# Table: density of states near the Fermi level and formation energy of crystals that contain lead

Calculations with PBEsol in VASP gave the density of states near the Fermi level and formation energy listed here. The table holds 6 crystals that contain lead. Mean atomic mass comes from the formula alone. No calculation is needed.

```
crystal    structure  DOS within 0.2 eV of the Fermi level (states/eV per atom)  mean atomic mass (u)  formation energy (eV/atom)
FeHgPb2O4     P4/mmm                                                      0.316                    92                       -0.96
YAlPb           Cmcm                                                      0.405                   108                       -0.38
TaPbSe2        P-6m2                                                      0.417                   137                       -0.68
SiGePb2          R3m                                                      0.130                   129                        0.37
GaSn2Pb2        P2/c                                                      0.458                   144                        0.03
TaSnPb2O6     P4/mmm                                                      0.292                    81                       -1.80
```

The highest formation energy in the table belongs to SiGePb2. The lowest belongs to TaSnPb2O6. Compare mean atomic mass and formation energy. In most cases, the crystal with the higher mean atomic mass also has the higher formation energy. The tendency does not hold for TaPbSe2 and YAlPb. The mean atomic mass is 137 u for TaPbSe2 and 108 u for YAlPb. The formation energy is -0.68 eV/atom for TaPbSe2 and -0.38 eV/atom for YAlPb, so lower for TaPbSe2.